### Crystals of space group C2/m: minimum direct gap and formation energy

Here are 11 crystals of space group C2/m with their minimum direct gap and formation energy. These values come from r2SCAN calculations run in VASP 6.6.1. Keep in mind that the mean atomic mass comes from the formula, not from the calculations.

<table>
<tr><th>crystal</th><th>mean atomic mass (u)</th><th>minimum direct gap (eV)</th><th>formation energy (eV/atom)</th></tr>
<tr><td>Mg4HfTiO8</td><td>32.25</td><td>3.5</td><td>-3.2718</td></tr>
<tr><td>Nb8Ag2O21</td><td>41.77</td><td>2.0</td><td>-2.6639</td></tr>
<tr><td>Sr2SO5</td><td>35.91</td><td>3.5</td><td>-2.5249</td></tr>
<tr><td>Hf2N2O</td><td>80.20</td><td>2.7</td><td>-2.5137</td></tr>
<tr><td>AlGaCu2O4</td><td>35.97</td><td>1.9</td><td>-1.9279</td></tr>
<tr><td>WPb2O5</td><td>84.78</td><td>3.5</td><td>-1.8823</td></tr>
<tr><td>LaInAu2O4</td><td>88.96</td><td>1.8</td><td>-1.7510</td></tr>
<tr><td>Pb6Te3Se2S</td><td>151.33</td><td>0.9</td><td>-0.5819</td></tr>
<tr><td>CsAg3S2</td><td>86.77</td><td>0.8</td><td>-0.5151</td></tr>
<tr><td>Sn2Te5</td><td>125.06</td><td>0.7</td><td>-0.0969</td></tr>
<tr><td>Si3Sn2</td><td>64.33</td><td>0.5</td><td>0.1195</td></tr>
</table>

The formation energy ranges from -3.2718 eV/atom for Mg4HfTiO8 up to 0.1195 eV/atom for Si3Sn2. There is a general tendency for the formation energy to be lower when the minimum direct gap is larger, but it is a tendency, not a strict rule. For WPb2O5 and Nb8Ag2O21, the minimum direct gap is 3.5 eV and 2.0 eV, and the formation energy is -1.8823 eV/atom and -2.6639 eV/atom. Here the crystal with the larger minimum direct gap has the higher formation energy, against the tendency. If you take the 7 entries that contain oxygen, their formation energy averages -2.3622 eV/atom. For the others the average is -0.2686 eV/atom.